### Density and lattice parameter a of crystals of space group P3m1 that contain ruthenium: calculated values

Scope: 13 crystals of space group P3m1 that contain ruthenium. Quantities: density and lattice parameter a. Method: PET-OMAD-S, run in UPET. The mean atomic mass is given for reference. It comes from the formula, not from the calculations.

| crystal | density (g/cm³) | a (Å) | mean atomic mass (u) |
|---|---|---|---|
| Ir3Ru4 | 17.098 | 2.702 | 140.1 |
| IrRu3 | 15.253 | 2.698 | 123.9 |
| NiPtRu2 | 14.400 | 2.680 | 114.0 |
| Ru3Mo | 11.989 | 2.710 | 99.8 |
| Ru3Mo2 | 11.630 | 2.725 | 99.0 |
| Ni2Ir3RuSi3 | 11.562 | 3.856 | 97.7 |
| Ru2SiGe | 9.757 | 4.172 | 75.7 |
| NiRu2SiGe2 | 9.371 | 4.156 | 72.4 |
| AlRu | 7.538 | 2.776 | 64.0 |
| HfTiRuN3 | 10.180 | 3.163 | 61.6 |
| RuMoN2 | 9.449 | 2.849 | 56.3 |
| Ru2Mo2CN3 | 9.180 | 2.869 | 56.0 |
| NbRuN2 | 7.501 | 3.288 | 55.5 |

The extremes of density are 17.098 g/cm³ for Ir3Ru4 and 7.501 g/cm³ for NbRuN2. Most crystals with a higher density also show a higher mean atomic mass. The tendency does not hold for HfTiRuN3 and NiRu2SiGe2. Although HfTiRuN3 has the higher density, 10.180 g/cm³ against 9.371 g/cm³, its mean atomic mass of 61.6 u is lower than the 72.4 u of NiRu2SiGe2. Although the atoms of NiRu2SiGe2 are heavier than those of HfTiRuN3, NiRu2SiGe2 has the lower density. Its volume per atom is 12.82 Å³, against 10.04 Å³ for HfTiRuN3. Since density is mean atomic mass divided by volume per atom, this volume difference accounts for the result. The 3 crystals that contain iridium have a mean density of 14.638 g/cm³. The others average 10.100 g/cm³.